Crystals that contain zinc compared by shear modulus, formation energy and longitudinal speed of sound

For 11 crystals that contain zinc, we calculated the shear modulus, formation energy and longitudinal speed of sound with PET-MAD-S 1.6, using UPET 0.3.1, and collect the results here. Mean atomic masses come from the chemical formulas, not from the calculations.

```
crystal         structure  shear modulus (GPa)  formation energy (eV/atom)  mean atomic mass (u)  longitudinal speed of sound (km/s)
MgZn3Si2Sn2N8          C2                90.05                      -0.630                 39.13                                7.23
ZnCu2SiS4             I-4                32.88                      -0.707                 43.60                                5.54
Zn4CdSeS4              Cm                28.42                      -0.946                 58.11                                4.84
Zn2AlAgSe2S2         Fmm2                23.96                      -0.873                 60.96                                4.55
NaY2Zn8In            Pmm2                27.67                      -0.294                 69.89                                3.98
ZnGeSe2              R-3m                33.26                      -0.343                 73.99                                4.38
Zn4In2CuAgSe8        Amm2                22.20                      -0.692                 80.90                                3.96
Zn3Cd5Te2Se2S4         Cm                19.08                      -0.751                 81.22                                3.91
ZnBePb2As4           Ama2                32.47                      -0.102                 98.56                                3.90
Zn2Hg3Te4Se          Imm2                16.97                      -0.370                132.19                                3.08
Zn2CdHg3Te6            P1                16.35                      -0.400                134.21                                3.06
```

On the whole, entries whose longitudinal speed of sound is higher show a lower mean atomic mass. ZnGeSe2 runs against this trend: its longitudinal speed of sound is higher than that of NaY2Zn8In (4.38 km/s against 3.98 km/s), yet its mean atomic mass, at 73.99 u, is higher than the 69.89 u of NaY2Zn8In. Of all entries, MgZn3Si2Sn2N8 has the highest longitudinal speed of sound, at 7.23 km/s, and Zn2CdHg3Te6 the lowest, at 3.06 km/s. For the 3 crystals that contain tellurium, the mean longitudinal speed of sound is 3.35 km/s, compared with 4.80 km/s for all other entries.